**Crystals that contain titanium: band gaps**

What follows are the calculated band gaps of 12 crystals that contain titanium. The method was PBE0, and the program was the unnamed code. The crystal structures were relaxed beforehand with r2SCAN. No calculation was needed for the mean atomic mass. The chemical formula fixes it. A calculation does not prove that a crystal can be made. Some of the crystals here exist only on paper.

```
crystal               band gap (eV)  mean atomic mass (u)
Li4TiCO6 (C2)                 6.868                    15
TiO2 (P3_121)                 5.832                    27
TiAl2O5 (Cmcm)                5.521                    23
HfTi3O8 (P-42m)               4.870                    38
TiO2 (P4_2/nmc)               4.811                    27
Sr2ZrTiO6 (Fm-3m)             4.742                    41
Zr2HfTiO8 (P2/m)              4.711                    45
BaSrZrTiO6 (F-43m)            4.676                    46
TiO2 (P2_1/c)                 4.592                    27
Ba3ZrTi2O9 (Amm2)             4.367                    50
Ba4Zr3TiO12 (P4/mmm)          4.051                    53
HfTiSi2S8 (I-4m2)             2.531                    45
```

The band gap and the mean atomic mass mostly pull in opposite directions. A larger band gap usually comes with a lower mean atomic mass. Sr2ZrTiO6 and TiO2 (P2_1/c) break the pattern. The band gap of Sr2ZrTiO6, 4.742 eV, is larger than the 4.592 eV of TiO2 (P2_1/c). Even so, its mean atomic mass is higher: 41 u against 27 u. The 3 crystals that contain hafnium have a mean band gap of 4.037 eV. The others average 5.051 eV. Of all the crystals here, Li4TiCO6 has the largest band gap, at 6.868 eV. HfTiSi2S8 has the smallest, at 2.531 eV.